Table of sheets that contain tellurium with minimum direct gap and electron affinity

The table lists minimum direct gap and electron affinity for 16 sheets that contain tellurium. I calculated all values with r2SCAN in GPAW. I relaxed all crystal structures with PBEsol before these calculations.

```
crystal    minimum direct gap (eV)  electron affinity (eV)
MoTe2                         1.28                     3.7
Hf2TeSeS2                     0.58                     4.8
ZrTe2O8                       3.41                     6.1
Sb2Te3                        0.95                     4.0
Bi2Te2Se                      1.49                     4.4
Sc2PbTe4                      1.50                     4.6
BaSb2Te4                      1.42                     4.4
PbSb2Te4                      1.16                     4.2
PtTe2                         1.27                     4.1
SrBi2Te4                      1.79                     4.3
GeBi2Te4                      1.36                     4.1
BiSbTe3                       1.15                     4.2
Zr2TeSe2S                     0.35                     5.1
InTe                          2.03                     3.7
InGeSbTe4                     0.85                     4.8
Sc2Te2Se                      1.39                     4.7
```

The minimum direct gap is largest for ZrTe2O8, with 3.41 eV, and smallest for Zr2TeSe2S, with 0.35 eV. The electron affinity and the minimum direct gap show no clear connection here.